Mean nearest-neighbour distance, elastic constant C12, density and elastic constant C13 across crystals that contain selenium

For 14 crystals that contain selenium I calculated the mean nearest-neighbour distance, elastic constant C12, density and elastic constant C13 with PET-MAD-S 1.6+D3(BJ), using UPET 0.3.1, and collected the results in the table below.

```
crystal     structure  mean nearest-neighbour distance (Å)  C12 (GPa)  density (g/cm³)  C13 (GPa)
ZrSiSe         P4/nmm                                2.681         66              6.0      70.15
Hg3SeS2            R3                                2.570         47              7.7      40.34
ZnSiPbSe4         I-4                                2.408         44              5.1      21.70
ZnGePbSe4         I-4                                2.474         42              5.4      20.98
Zn4SnSe2S3        R3m                                2.397         41              4.6      34.58
Sn3Se4S2           R3                                2.638         41              5.4      14.76
ZnSnPbSe4         I-4                                2.555         39              5.5      18.75
Li2AgPSe4       I-42m                                2.337         36              4.3      30.66
In4SeS3          P3m1                                2.552         29              4.9      13.84
ZnSnSe2           R3m                                2.542         26              5.2       8.80
GaTlTeSe        P-6m2                                2.628         22              6.5      10.75
ScBiTe2Se         R3m                                2.896         19              6.6      22.32
Al2TeSe           R3m                                2.546         19              3.9       8.77
AlPSe2S2          P-4                                2.149          2              3.0      11.02
```

Looking down the columns, crystals with a higher elastic constant C12 usually also show a higher elastic constant C13. Compare Sn3Se4S2 with ScBiTe2Se. Although Sn3Se4S2 has the higher elastic constant C12, 41 GPa against 19 GPa, its elastic constant C13 of 14.76 GPa is lower than that of ScBiTe2Se, 22.32 GPa. Take ZnSiPbSe4 21.70 GPa, ZnGePbSe4 20.98 GPa, ZnSnPbSe4 18.75 GPa. Only one element changes, moving down the periodic table, and the elastic constant C13 goes down at each step. The elastic constant C13 ranges from 8.77 GPa for Al2TeSe up to 70.15 GPa for ZrSiSe.